Data set of formation energy, volume per atom and density for crystals of four elements

Each row of the table is one of 12 crystals of four elements, and the columns give the formation energy, volume per atom and density. All values come from calculations with PBE+D3(BJ), run in VASP 6.6.1.

```
crystal	formation energy (eV/atom)	volume per atom (Å³)	density (g/cm³)
TiW3Te2Se6 (Pmm2)	-0.5106	21.3	8.64
NbWTe2Se2 (P3m1)	-0.4523	22.6	8.46
GaIn2SeS3 (P3m1)	-0.5352	24.7	4.57
TiW2MoS8 (Pmm2)	-1.0127	17.5	6.07
TiMoSe2S2 (P3m1)	-0.9602	19.0	5.33
Ba2SnPbCl8 (P4mm)	-1.8947	28.5	4.29
InB7PN7 (Imm2)	0.0969	10.9	3.04
Sc2Bi2AsCl (P3m1)	-0.6451	25.1	6.83
ZrTiI2N2 (Pmm2)	-1.4519	22.2	5.25
Hf2MoSnS8 (P3m1)	-1.1018	20.5	5.58
ZrHf2VSe8 (P-3m1)	-1.1374	22.9	6.84
TaW2MoSe8 (Pmm2)	-0.6414	20.1	8.77
```

Comparing the formation energy with the density across the table, no clear pattern appears. For the 4 crystals in the table that contain tungsten, the density averages 7.99 g/cm³, while the remaining crystals average 5.22 g/cm³. Of all crystals in the table, TaW2MoSe8 has the highest density (8.77 g/cm³) and InB7PN7 the lowest (3.04 g/cm³).